The following table holds calculated values of the bulk modulus, maximum zone-centre phonon frequency without LO shift and elastic constant C33 for 9 crystals of space group R-3m. The calculations were done with MACE-MPA-0 in MACE.

```
crystal     bulk modulus (GPa)  max. phonon at Γ, no LO shift (cm⁻¹)  C33 (GPa)
CaAg4As2                  57.5                                   147       69.7
Rh3Pb2Te2                 63.8                                   202       86.5
Mg2ZnAg3                  69.3                                   239      110.8
Mg2ZnAu3                  87.0                                   251      138.7
Mg2ZnCu3                  81.4                                   279      150.6
InFe2Co4Si               191.2                                   364      281.1
AlAuS2                    81.8                                   417      295.7
Zr6NbN7                  256.5                                   478      385.1
Al2CuB6                  189.3                                   626      336.4
```

A tendency can be seen for the maximum zone-centre phonon frequency without LO shift to be higher where the elastic constant C33 is higher. Against this tendency, Zr6NbN7 has a higher elastic constant C33 than Al2CuB6 (385.1 GPa against 336.4 GPa) and still a lower maximum zone-centre phonon frequency without LO shift (478 cm⁻¹ against 626 cm⁻¹).